The following table holds the elastic constant C11, minimum optical phonon frequency and elastic constant C12 of 14 crystals that contain nitrogen. The values come from calculations in SevenNet with SevenNet-l3i5.

```
crystal    structure  C11 (GPa)  min. optical phonon at Γ (cm⁻¹)  C12 (GPa)
HfTiCN        P4/mmm        449                           179.42      169.8
Cr2CN         P4/mmm        367                          -244.87      284.7
HfVN2         P4/mmm        412                           108.37      249.8
TaNbN2         P-3m1        526                           127.98      247.6
Y3TiN4         Pm-3m        342                          -333.03      113.9
HfNbCrN3        P3m1        262                            84.22      181.8
Zr2HfCN2        I4mm        418                           117.21      192.8
ZrMo3CN3        P3m1        482                            69.37      296.0
YInN2       I4_1/amd        222                           122.06       81.7
Ta5CrN6        P-31m        441                          -249.65      204.9
Y2Sc3AlN6       P3m1        314                            85.01      123.6
ZrNbN2           P-6        391                           136.26      243.8
TaNbN           P3m1        375                           114.04      175.5
Cu6PdRuN2     P4/mmm        279                            70.29      156.4
```

Within this table, knowing the minimum optical phonon frequency of a crystal does not indicate its elastic constant C11. ZrMo3CN3 and Cu6PdRuN2 have nearly the same minimum optical phonon frequency (69.37 cm⁻¹ and 70.29 cm⁻¹) but clearly different elastic constants C11 (482 GPa and 279 GPa).

In the table of phonon frequencies, a negative value stands for an imaginary mode. Such a mode shows that the structure is unstable as given.